# Density of states near the Fermi level and substitution energy of silicon-doped crystals

We report density of states near the Fermi level and substitution energy of 11 silicon-doped crystals, all computed with PBEsol using GPAW.

| crystal | crystal structure | defect | DOS within 0.4 eV of the Fermi level (states/eV per atom) | substitution energy (eV) |
|---|---|---|---|---|
| Nb3Ga | Pm-3n | Si-doped, cell of 32 atoms | 1.2 | −0.8 |
| Nb3Sn | Pm-3n | Si-doped, cell of 32 atoms | 1.1 | −0.8 |
| AlFe3 | Fm-3m | Si-doped, cell of 32 atoms | 1.0 | −0.7 |
| Al4CuRu | R-3m | Si-doped, cell of 24 atoms | 0.4 | −0.1 |
| BaAl4 | I4/mmm | Si-doped, −1.5% biaxial strain in the (001) plane, cell of 25 atoms | 0.3 | −0.1 |
| TiTaAl4 | Amm2 | Si-doped, cell of 36 atoms | 0.5 | 0.0 |
| Ge2SnC | R3m | Si-doped, cell of 28 atoms | 0.1 | 0.0 |
| Ge | diamond | Si-doped, cell of 32 atoms | 0.0 | 0.1 |
| Ga | Cmce | Si-doped, cell of 32 atoms | 0.2 | 0.4 |
| GaInSbAs | R3m | Si-doped, cell of 28 atoms | 0.2 | 1.1 |
| LiMgSb | half-Heusler | Si-doped, cell of 24 atoms | 0.3 | 1.7 |

Crystals with a higher density of states near the Fermi level mostly have a lower substitution energy. An exception is Si-doped LiMgSb: its density of states near the Fermi level is higher than that of Si-doped Ge2SnC (0.3 states/eV per atom against 0.1 states/eV per atom), yet its substitution energy is higher (1.7 eV against 0.0 eV).

Energies are given for neutral defects, referenced to the pure elements for exchanged atoms.